A survey of elemental crystals by calculated volume per atom and density

Listed below are 10 elemental crystals, each with its volume per atom and density as calculated with BLYP in VASP. Calculations with BLYP usually overestimate volumes slightly compared with measurement, so the densities are slightly too low.

| crystal | volume per atom (Å³) | density (g/cm³) |
|---|---|---|
| Rb (I4/mmm) | 95.35 | 1.5 |
| K (P6/mmm) | 76.48 | 0.8 |
| K (fcc) | 76.26 | 0.9 |
| K (bcc) | 75.45 | 0.9 |
| Eu (bcc) | 43.97 | 5.7 |
| Bi (Pm-3m) | 37.92 | 9.2 |
| Tl (P6/mmm) | 35.95 | 9.4 |
| Mg (bcc) | 23.50 | 1.7 |
| Ni (diamond) | 17.46 | 5.6 |
| Co (P6/mmm) | 11.54 | 8.5 |

Broadly, the volume per atom and the density move in opposite directions, with some exceptions. One exception is Bi: its volume per atom is larger than that of Ni (37.92 Å³ against 17.46 Å³), yet its density, 9.2 g/cm³, is higher than that of Ni, 5.6 g/cm³. Heavier atoms explain why Bi is denser than Ni: its mean atomic mass is 208.98 u, against 58.69 u, while its volume per atom is the larger. The 3 crystals that contain potassium have a mean volume per atom of 76.06 Å³, the others one of 37.96 Å³. The volume per atom ranges from 11.54 Å³ for Co to 95.35 Å³ for Rb.